### Table: lattice parameter a and density of crystals of space group F-43m that contain chromium

Entries: 10 crystals of space group F-43m that contain chromium. Columns: lattice parameter a and density, as calculated with SevenNet-l3i5 in SevenNet 0.13.0. The mean atomic mass follows directly from the formula and is not a calculated value.

| crystal | a (Å) | density (g/cm³) | mean atomic mass (u) |
|---|---|---|---|
| BaSrCrBiSe6 | 10.532 | 5.46 | 96.0 |
| SrCrPbBiSe6 | 10.463 | 5.97 | 103.0 |
| SrCrCdBiSe6 | 10.444 | 5.45 | 93.5 |
| SrCaCrBiSe6 | 10.443 | 5.03 | 86.2 |
| VCr4CuS8 | 9.986 | 3.86 | 41.4 |
| Cr4AlCuS8 | 9.969 | 3.72 | 39.6 |
| Cr4FeCuS8 | 9.789 | 4.13 | 41.7 |
| CrFeNi4S8 | 9.493 | 4.65 | 42.8 |
| CsLiCrO4 | 8.304 | 2.97 | 36.5 |
| TaNbCr4 | 6.949 | 9.54 | 80.3 |

Of all entries, BaSrCrBiSe6 has the largest lattice parameter a at 10.532 Å, while TaNbCr4 has the smallest at 6.949 Å. Crystals with a higher mean atomic mass mostly have a larger lattice parameter a.

TaNbCr4 and Cr4AlCuS8 run against this: TaNbCr4 has the higher mean atomic mass (80.3 u against 39.6 u), yet its lattice parameter a is smaller, 6.949 Å against 9.969 Å. Mean lattice parameter a: 10.470 Å for the 4 crystals that contain selenium, 9.082 Å for the rest.